Here are 11 crystals that contain fluorine. We calculated their volumes per atom with PBE+D3(BJ), using VASP. Don't count the mean atomic mass as a result. It comes from the formula alone.

```
crystal             volume per atom (Å³)  mean atomic mass (u)
La2Bi2S4OF (P-4m2)                  21.6                  85.9
BaMgAsF (P4/nmm)                    22.9                  63.9
TaF3 (ReO3 type)                    17.3                  59.5
CaClF (P4/nmm)                      17.0                  31.5
ScF3 (ReO3 type)                    16.7                  25.5
Na2F (P3m1)                         18.9                  21.7
MgF2 (rutile)                       11.0                  20.8
OF3 (Pm-3n)                         10.8                  18.2
OF3 (Im-3m)                         11.5                  18.2
C4F (Im-3m)                          9.5                  13.4
LiF (rock salt)                      7.9                  13.0
```

The volume per atom runs from 7.9 Å³ for LiF up to 22.9 Å³ for BaMgAsF. Put the volume per atom next to the mean atomic mass. Mostly, when one goes up, so does the other. Here's an exception. The volume per atom of Na2F, 18.9 Å³, is larger than the 17.0 Å³ of CaClF. Even so, the mean atomic mass of Na2F is lower: 21.7 u, where CaClF has 31.5 u.